**Calculated maximum zone-centre phonon frequency without LO shift, band gap and volume per atom for crystals that contain hafnium**

Calculations with PBE in VASP gave the maximum zone-centre phonon frequency without LO shift, band gap and volume per atom listed here. The table holds 8 crystals that contain hafnium. Note on the mass column: it is taken from the formula, not from the calculations. These calculations do not show whether all of these crystals can be made. Some exist only on paper.

```
crystal             max. phonon at Γ, no LO shift (cm⁻¹)  mean atomic mass (u)  band gap (eV)  volume per atom (Å³)
HfTi4N5 (I4/m)                                     601.8                 44.00            0.0                 10.08
HfSiO4 (P-4m2)                                     751.9                 45.10            2.2                 10.38
ZrHfSi2O8 (I-4m2)                                  979.6                 37.82            4.7                 11.07
ZrHfSi2O8 (C222)                                   867.5                 37.82            3.6                 11.60
Zr2HfS6 (P-3m1)                                    269.9                 61.48            0.0                 20.33
HfTiS4 (Cmmm)                                      396.1                 59.10            0.0                 21.32
Mg7Hf (Fm-3m)                                      262.3                 43.58            0.0                 22.51
Zr2HfTiSe8 (I-42m)                                 274.5                 86.71            0.3                 23.96
```

There is a tendency here. A larger band gap mostly means a higher maximum zone-centre phonon frequency without LO shift. Zr2HfTiSe8 and HfTi4N5 are one exception. The band gap of Zr2HfTiSe8 is larger (0.3 eV against 0.0 eV). But its maximum zone-centre phonon frequency without LO shift is lower (274.5 cm⁻¹ against 601.8 cm⁻¹).